Crystals of space group P-6m2 and their calculated density, formation energy and volume per atom

For 9 crystals of space group P-6m2, the density, formation energy and volume per atom given below were calculated at the SevenNet-0 level using SevenNet. The mean atomic mass is not a calculated result but follows directly from the chemical formula.

| crystal | density (g/cm³) | mean atomic mass (u) | formation energy (eV/atom) | volume per atom (Å³) |
|---|---|---|---|---|
| MnNi3 | 8.96 | 57.8 | 0.0504 | 10.7 |
| LiIn3Fe6Sb3 | 7.97 | 80.9 | −0.0325 | 16.9 |
| NbCo6Mo | 9.50 | 67.8 | −0.1416 | 11.9 |
| Ru8SiGe3 | 10.39 | 87.9 | −0.1517 | 14.1 |
| Co4SiGe | 8.36 | 56.1 | −0.2749 | 11.1 |
| Li2TaNbP2Cl2 | 5.38 | 52.6 | −0.8243 | 16.2 |
| CuScO2 | 4.58 | 35.1 | −2.0066 | 12.7 |
| LaAgO2 | 6.22 | 69.7 | −2.0155 | 18.6 |
| Mg5CdO6 | 3.69 | 27.5 | −2.3516 | 12.4 |

Mean atomic mass and density broadly go together in this set, with a higher mean atomic mass usually matched by a higher density. LiIn3Fe6Sb3 and MnNi3 run against this tendency. The mean atomic mass of LiIn3Fe6Sb3 is higher (80.9 u against 57.8 u), yet its density is lower (7.97 g/cm³ against 8.96 g/cm³).

Although the atoms of LiIn3Fe6Sb3 are heavier, it is the less dense of the two. This follows entirely from the volume per atom, which is 16.9 Å³ for LiIn3Fe6Sb3 against 10.7 Å³ for MnNi3. In terms of density, Ru8SiGe3 (10.39 g/cm³) and Mg5CdO6 (3.69 g/cm³) mark the two ends of the range. Of the crystals listed, 3 contain oxygen. Their mean density is 4.83 g/cm³, while that of the others is 8.43 g/cm³.